## Band gap and ionisation energy of films that contain caesium

Below are band gap and ionisation energy of 10 films that contain caesium. All values were calculated with PBE using VASP 6.6.1. The crystal structures had been relaxed with PBEsol before these calculations.

| crystal | crystal structure | film | band gap (eV) | ionisation energy (eV) |
|---|---|---|---|---|
| Cs2HfCl6(111) | Fm-3m | 5.9 Å | 4.36 | 6.8 |
| CsCl(110) | rock salt | 9.7 Å | 4.32 | 5.5 |
| Cs2BrCl(11-20) | R-3m | 5.0 Å | 4.19 | 5.5 |
| CsBr(110) | CsCl type | 15.0 Å | 4.00 | 5.2 |
| Cs2NaBr3(11-20) | P-3m1 | 9.5 Å | 3.88 | 5.5 |
| CsI(001) | rock salt | 3.8 Å | 3.85 | 5.3 |
| Cs3I2Br(100) | Cmmm | 15.7 Å | 3.40 | 4.8 |
| Cs2TiCl6(111) | Fm-3m | 5.9 Å | 2.40 | 6.6 |
| CsBSe3(001) | P2_1/c | 11.8 Å | 1.57 | 4.6 |
| CsRbO2(100) | Imm2 | 6.3 Å | 0.62 | 1.9 |

The band gap is largest for Cs2HfCl6(111) at 4.36 eV and smallest for CsRbO2(100) at 0.62 eV. Where the band gap is larger, the ionisation energy is usually higher too. Compare CsBr(110) with Cs2TiCl6(111): band gap 4.00 eV and 2.40 eV, ionisation energy 5.2 eV and 6.6 eV. Here the larger band gap comes with the lower ionisation energy.